This entry collects mean nearest-neighbour distance and surface energy of 11 films with (100) faces that contain sulfur, each obtained with MACE-MPA-0+D3(BJ) in MACE.

| crystal | crystal structure | film | mean nearest-neighbour distance (Å) | surface energy (J/m²) |
|---|---|---|---|---|
| PbSbS2Br(100) | C2/m | 13.7 Å | 2.667 | 0.38 |
| BaTeS2(100) | P-42_1m | 10.8 Å | 2.653 | 0.54 |
| CdBiS2Br(100) | C2/m | 19.9 Å | 2.634 | 0.54 |
| GaInTeS(100) | Pmn2_1 | 6.1 Å | 2.569 | 0.64 |
| Hg5SeS4(100) | I-4m2 | 8.4 Å | 2.525 | 0.32 |
| Mg2CdSeS2(100) | Cmc2_1 | 18.5 Å | 2.454 | 0.71 |
| ZrS2(100) | Pca2_1 | 6.4 Å | 2.437 | 1.27 |
| Mg2ZnCd2S5(100) | Imm2 | 6.0 Å | 2.406 | 0.69 |
| LaCuSO(100) | P4/nmm | 8.0 Å | 2.272 | 1.09 |
| LiGaS2(100) | Pmn2_1 | 5.7 Å | 2.224 | 0.59 |
| CsCSN(100) | Pnma | 11.9 Å | 1.777 | 0.26 |

The table gives no sign of a systematic relation between surface energy and mean nearest-neighbour distance. ZrS2(100) has the highest surface energy in the table (1.27 J/m²), and CsCSN(100) has the lowest surface energy (0.26 J/m²).